Calculated surface energy and mean nearest-neighbour distance of films with (110) faces

Below are 16 films with (110) faces. For each one, the chgnet package calculations at the CHGNet 0.3.0 level give the surface energy and mean nearest-neighbour distance shown.

\begin{tabular}{lrrrr}
\hline
crystal & crystal structure & film & surface energy (J/m²) & mean nearest-neighbour distance (Å) \\
\hline
FeNi(110) & P4/mmm & 8.7 Å & 1.360 & 2.48 \\
FeCo2Si(110) & Heusler & 7.8 Å & 0.994 & 2.37 \\
TiCo2Sn(110) & Heusler & 6.4 Å & 0.879 & 2.56 \\
Mo(110) & bcc & 15.7 Å & 1.932 & 2.70 \\
MnFeCoNi(110) & P4mm & 8.2 Å & 1.151 & 2.39 \\
CuBr(110) & zinc blende & 4.0 Å & 0.034 & 2.36 \\
PbSe(110) & rock salt & 11.0 Å & 0.174 & 2.99 \\
V2BC(110) & P4/mmm & 4.2 Å & 1.556 & 2.05 \\
AlN(110) & zinc blende & 6.2 Å & 1.657 & 1.83 \\
SiGeO4(110) & I4\_1md & 8.7 Å & 0.671 & 1.78 \\
Ta(110) & bcc & 11.7 Å & 1.919 & 2.81 \\
HfO2(110) & I4\_1/amd & 7.0 Å & 1.545 & 2.00 \\
GaCuSe2(110) & I-42d & 4.0 Å & 0.224 & 2.35 \\
AlFe(110) & CsCl type & 10.3 Å & 1.258 & 2.48 \\
Cs2GaAgF6(110) & Fm-3m & 12.7 Å & 0.226 & 2.19 \\
ScInN2(110) & P4/mmm & 9.1 Å & 0.280 & 2.20 \\
\hline
\end{tabular}

Of all entries, Mo(110) shows the highest surface energy (1.932 J/m²) and CuBr(110) the lowest (0.034 J/m²). The mean nearest-neighbour distance goes up and down with no clear dependence on the surface energy.